The table lists the mean nearest-neighbour distance and lattice parameter b of 17 crystals of space group P2/m that contain nitrogen, calculated with r2SCAN in VASP.

```
crystal    mean nearest-neighbour distance (Å)  b (Å)
SrCaN                                    2.478   3.72
Hf3CN2                                   2.261   3.22
YSc5N6                                   2.258   3.24
Zr6HfTiN8                                2.252   3.21
Zr3Hf5N8                                 2.248   3.21
Zr6HfRuN8                                2.232   3.23
Hf5TaN6                                  2.231   3.17
Hf5TiN6                                  2.224   3.17
Sc2GaInN4                                2.222   3.20
HfTiTa2N4                                2.183   3.10
ZrTi2N3                                  2.158   3.09
Hf3Ti5N8                                 2.150   3.09
TiMo3N4                                  2.150   2.86
TaNbN2                                   2.148   3.10
Ta2Mo2CN                                 2.133   3.07
TiWCN                                    2.119   2.94
Ti8CN3                                   2.079   3.06
```

Where the mean nearest-neighbour distance is larger, the lattice parameter b is mostly larger too. The tendency does not hold for TiMo3N4 and Ta2Mo2CN: the mean nearest-neighbour distance of TiMo3N4 is larger (2.150 Å against 2.133 Å), but its lattice parameter b, 2.86 Å, is smaller than that of Ta2Mo2CN, 3.07 Å.

The lattice parameter b of SrCaN, 3.72 Å, is the largest in the table, and that of TiMo3N4, 2.86 Å, is the smallest. For the 8 crystals that contain titanium, the lattice parameter b averages 3.06 Å. The remaining crystals average 3.24 Å.

Such calculations leave open whether each crystal here can actually be made, and a few are known only on paper.